**Crystals that contain nitrogen: mean nearest-neighbour distance, shear modulus and bulk modulus**

For 13 crystals that contain nitrogen the mean nearest-neighbour distance, shear modulus and bulk modulus were computed with PET-OMat-S, using UPET 0.3.1, and the results are listed below. The mean atomic mass is listed for reference. It is fixed by the formula rather than computed.

```json
[
  {"crystal": "TaNb2VN4", "structure": "Pmm2", "mean nearest-neighbour distance (Å)": 2.18, "mean atomic mass (u)": 59, "shear modulus (GPa)": 212.9, "bulk modulus (GPa)": 324},
  {"crystal": "Nb4VN5", "structure": "P-6m2", "mean nearest-neighbour distance (Å)": 2.20, "mean atomic mass (u)": 49, "shear modulus (GPa)": 204.9, "bulk modulus (GPa)": 315},
  {"crystal": "TaCr3CN3", "structure": "P3m1", "mean nearest-neighbour distance (Å)": 2.07, "mean atomic mass (u)": 49, "shear modulus (GPa)": 182.9, "bulk modulus (GPa)": 277},
  {"crystal": "ZrNbCN", "structure": "Pmmm", "mean nearest-neighbour distance (Å)": 2.25, "mean atomic mass (u)": 53, "shear modulus (GPa)": 145.3, "bulk modulus (GPa)": 252},
  {"crystal": "Zr6HfRuN8", "structure": "P2/m", "mean nearest-neighbour distance (Å)": 2.24, "mean atomic mass (u)": 59, "shear modulus (GPa)": 128.1, "bulk modulus (GPa)": 240},
  {"crystal": "MgZn3Si4N8", "structure": "P1", "mean nearest-neighbour distance (Å)": 1.83, "mean atomic mass (u)": 28, "shear modulus (GPa)": 114.7, "bulk modulus (GPa)": 181},
  {"crystal": "Nb4VN5", "structure": "C2/m", "mean nearest-neighbour distance (Å)": 2.15, "mean atomic mass (u)": 49, "shear modulus (GPa)": 106.2, "bulk modulus (GPa)": 268},
  {"crystal": "ScGaInN3", "structure": "C2/c", "mean nearest-neighbour distance (Å)": 2.19, "mean atomic mass (u)": 45, "shear modulus (GPa)": 103.6, "bulk modulus (GPa)": 175},
  {"crystal": "Ti4CrN3", "structure": "P6_3/mmc", "mean nearest-neighbour distance (Å)": 2.18, "mean atomic mass (u)": 36, "shear modulus (GPa)": 96.3, "bulk modulus (GPa)": 209},
  {"crystal": "ZnInSiN3", "structure": "Cc", "mean nearest-neighbour distance (Å)": 1.86, "mean atomic mass (u)": 42, "shear modulus (GPa)": 84.9, "bulk modulus (GPa)": 157},
  {"crystal": "Ge2SnN4", "structure": "Cc", "mean nearest-neighbour distance (Å)": 1.88, "mean atomic mass (u)": 46, "shear modulus (GPa)": 72.8, "bulk modulus (GPa)": 146},
  {"crystal": "ScZrHf2N", "structure": "Cmcm", "mean nearest-neighbour distance (Å)": 2.39, "mean atomic mass (u)": 101, "shear modulus (GPa)": 62.0, "bulk modulus (GPa)": 109},
  {"crystal": "Zr5C2N3", "structure": "P-6m2", "mean nearest-neighbour distance (Å)": 2.34, "mean atomic mass (u)": 52, "shear modulus (GPa)": 61.8, "bulk modulus (GPa)": 200}
]
```

- The highest bulk modulus in the table belongs to TaNb2VN4 (324 GPa), and the lowest to ScZrHf2N (109 GPa).
- If you compare bulk moduli and shear moduli, the crystals with the higher bulk moduli mostly also have the higher shear moduli.
- Zr5C2N3 goes against this. Its bulk modulus is higher than that of ZnInSiN3 (200 GPa against 157 GPa), yet its shear modulus is lower (61.8 GPa against 84.9 GPa).
- The 3 crystals that contain vanadium have a mean bulk modulus of 302 GPa, while the rest average 195 GPa.